We calculated the effective electron mass and minimum direct gap for 7 crystals that contain zirconium using PBE+U in SIESTA, and the results are gathered in the table. The geometries used here come from an earlier relaxation with r2SCAN, not with the method that produced the tabulated values. Unlike the other columns, the mean atomic mass comes from the formula alone and needs no calculation.

<table>
<tr><th>crystal</th><th>electron mass (mₑ)</th><th>mean atomic mass (u)</th><th>minimum direct gap (eV)</th></tr>
<tr><td>ZrSn2Pb3O9 (Cmmm)</td><td>0.389</td><td>72.95</td><td>2.7</td></tr>
<tr><td>PbZrO3 (cubic perovskite)</td><td>0.275</td><td>69.28</td><td>2.4</td></tr>
<tr><td>ZrTiPb2O6 (Fm-3m)</td><td>0.270</td><td>64.95</td><td>2.5</td></tr>
<tr><td>ZrHf3O8 (Immm)</td><td>0.861</td><td>62.89</td><td>3.7</td></tr>
<tr><td>Sr3ZrTi2O9 (Cmmm)</td><td>0.630</td><td>39.59</td><td>2.8</td></tr>
<tr><td>KScZr2O6 (Pmm2)</td><td>0.893</td><td>36.25</td><td>3.9</td></tr>
<tr><td>KScZr2O6 (Amm2)</td><td>1.520</td><td>36.25</td><td>3.6</td></tr>
</table>

- Of all entries, KScZr2O6 (Amm2) has the largest effective electron mass (1.520 mₑ) and ZrTiPb2O6 has the smallest effective electron mass (0.270 mₑ).
- By and large, the minimum direct gap and the effective electron mass rise together here: where the minimum direct gap is larger, the effective electron mass is usually larger too.
- There are exceptions, ZrTiPb2O6 among them. Its minimum direct gap (2.5 eV) is larger than that of PbZrO3 (2.4 eV), while its effective electron mass (0.270 mₑ) is smaller than that of PbZrO3 (0.275 mₑ).